This table gathers calculated values of band gap and formation energy for 8 crystals of space group P3m1 that contain oxygen. The calculations used LDA and were run in GPAW 26.7.0.

| crystal | band gap (eV) | formation energy (eV/atom) |
|---|---|---|
| YAlO3 | 3.10 | -3.3750 |
| CdCuO2 | 0.00 | -0.7952 |
| LaYO3 | 4.00 | -3.8016 |
| ZnCuO2 | 0.00 | -1.1179 |
| Si3GeO8 | 4.77 | -2.6610 |
| HfSi3O8 | 4.44 | -3.0702 |
| ReWMoO9 | 0.00 | -2.2893 |
| MgZn3Cd2O6 | 0.21 | -1.6985 |

As a general tendency, the formation energy is lower in crystals whose band gap is larger. An exception appears for Si3GeO8 and YAlO3, where Si3GeO8 has the larger band gap (4.77 eV against 3.10 eV) but a higher formation energy (-2.6610 eV/atom against -3.3750 eV/atom). With LDA, calculated band gaps tend to come out smaller than measured values.